**Point defects in crystals that contain calcium: calculated maximum gap near the Fermi level and distance to the site's neighbours**

For 12 point defects in crystals that contain calcium, the maximum gap near the Fermi level and distance to the site's neighbours were calculated with PBEsol using GPAW 26.7.0, and the results are given below.

<table>
<tr><th>crystal</th><th>crystal structure</th><th>defect</th><th>max. gap near the Fermi level (eV)</th><th>mean distance to neighbours (Å)</th></tr>
<tr><td>CaSe</td><td>rock salt</td><td>Pb-doped, cell of 32 atoms</td><td>2.06</td><td>3.004</td></tr>
<tr><td>CaH2</td><td>Pnma</td><td>La-doped, cell of 24 atoms</td><td>2.28</td><td>2.416</td></tr>
<tr><td>Ca4Te3Se</td><td>Pm-3m</td><td>25% Bi</td><td>0.45</td><td>3.128</td></tr>
<tr><td>Ba2CaWS6</td><td>I4/m</td><td>La-doped, cell of 30 atoms</td><td>0.39</td><td>3.143</td></tr>
<tr><td>Rb2Ca2SbAs</td><td>P4mm</td><td>25% Ba, +1.5% biaxial strain in the (001) plane</td><td>1.29</td><td>4.017</td></tr>
<tr><td>CaB2S4</td><td>Cccm</td><td>Na-doped, cell of 42 atoms</td><td>2.14</td><td>2.939</td></tr>
<tr><td>CaCd2P2</td><td>P-3m1</td><td>C-doped, cell of 30 atoms</td><td>0.79</td><td>2.555</td></tr>
<tr><td>CaCl2</td><td>Pnnm</td><td>Y-doped, cell of 24 atoms</td><td>4.88</td><td>2.697</td></tr>
<tr><td>Ca2Ge</td><td>Pnma</td><td>12.5% As</td><td>0.30</td><td>3.196</td></tr>
<tr><td>SrCa4S5</td><td>R-3m</td><td>Cl-doped, cell of 30 atoms</td><td>2.24</td><td>2.942</td></tr>
<tr><td>CaF2</td><td>fluorite</td><td>Ce-doped, cell of 24 atoms</td><td>6.81</td><td>2.438</td></tr>
<tr><td>CaPbS2</td><td>R-3m</td><td>Bi-doped, cell of 28 atoms</td><td>1.20</td><td>2.837</td></tr>
</table>

The distance to the site's neighbours ranges from 2.416 Å for La-doped CaH2 to 4.017 Å for Rb2Ca2SbAs with 25% Ba. The distance to the site's neighbours generally runs against the maximum gap near the Fermi level: a larger maximum gap near the Fermi level mostly comes with a smaller distance to the site's neighbours. Against this tendency, Cl-doped SrCa4S5 combines a larger maximum gap near the Fermi level than C-doped CaCd2P2 (2.24 eV against 0.79 eV) with a distance to the site's neighbours that is larger (2.942 Å against 2.555 Å).